Listed below are the Debye temperature, elastic constant C11 and Poisson's ratio of 15 crystals that contain antimony, as calculated in MACE 0.3.16 with MACE-MPA-0.

```
crystal        structure  elastic Debye temperature (K)  C11 (GPa)  Poisson's ratio
MnCo2Sb          Heusler                            349     197.06           0.3479
LiSn2SbO6             R3                            371     152.83           0.2962
Sc5CoSb3        P6_3/mcm                            298     134.63           0.2820
Gd4BiSbO4         P4/mmm                            242     130.14           0.3053
Al5SbAs4           I-4m2                            332     122.76           0.3136
MnCu3Sb2            P4mm                            234     102.83           0.3358
LaYSb2              R-3m                            240      94.85           0.2489
Al2In4Sb3P3         P3m1                            238      90.38           0.3206
YSc2Al2Sb5           R3m                            258      85.69           0.2808
Al4Bi2SbAs         P-4m2                            215      77.98           0.3244
Al2In5Sb7            R3m                            195      72.29           0.3099
Sb7As                R3m                            160      70.33           0.3281
GaSb         zinc blende                            233      69.12           0.2800
BaIn2SbP          P6_3mc                            198      61.42           0.2809
In4Sb3As           P-43m                            186      56.29           0.3182
```

Crystals with a higher elastic constant C11 tend to have a higher Debye temperature as well, although the relation is not strict. Compared with YSc2Al2Sb5, MnCu3Sb2 has the higher elastic constant C11 (102.83 GPa against 85.69 GPa) and nevertheless the lower Debye temperature (234 K against 258 K), contrary to the tendency.

Among these crystals, the Debye temperature is highest for LiSn2SbO6 (371 K) and lowest for Sb7As (160 K). Averaged over the 4 crystals that contain indium, the Debye temperature is 204 K. For the others, the mean is 267 K.

The present calculations say nothing about whether each crystal can be synthesised, and certain of them exist only on paper.